Summary of volume per atom, band gap and density in crystals of three elements

For 12 crystals of three elements, volume per atom, band gap and density were calculated with PBEsol in VASP and are tabulated below. The column of mean atomic mass needs no calculation, since the formula fixes it.

| crystal | structure | volume per atom (Å³) | band gap (eV) | density (g/cm³) | mean atomic mass (u) |
|---|---|---|---|---|---|
| ScGaI6 | P-1 | 40.2 | 1.2 | 4.5 | 109.5 |
| Ga8Sb3P5 | I-4m2 | 23.1 | 0.0 | 4.9 | 67.4 |
| In3SbAs4 | R-3m | 22.9 | 0.0 | 7.0 | 95.7 |
| GaAlAs2 | Pc | 22.8 | 0.8 | 4.5 | 61.6 |
| Mg2BiAs2 | Immm | 22.4 | 0.0 | 6.0 | 81.5 |
| LaAgS2 | R-3m | 21.9 | 2.2 | 5.9 | 77.7 |
| Ga2AsN | R3m | 16.9 | 0.0 | 5.6 | 57.1 |
| ScCoC | P4_2/mmc | 13.0 | 0.0 | 4.9 | 38.6 |
| KMgF3 | P4/mmm | 12.7 | 7.1 | 3.2 | 24.1 |
| KMgF3 | cubic perovskite | 12.6 | 7.2 | 3.2 | 24.1 |
| YAl3N4 | Cmc2_1 | 12.0 | 2.7 | 3.9 | 28.2 |
| Ga3AlN4 | P1 | 11.1 | 2.3 | 5.4 | 36.5 |

Averaged over the 3 crystals that contain magnesium, the band gap is 4.8 eV. For the rest it is 1.0 eV. Where the density is higher, the band gap is usually smaller. Compared with Ga8Sb3P5, LaAgS2 has a higher density (5.9 g/cm³, 4.9 g/cm³) and still a larger band gap (2.2 eV, 0.0 eV).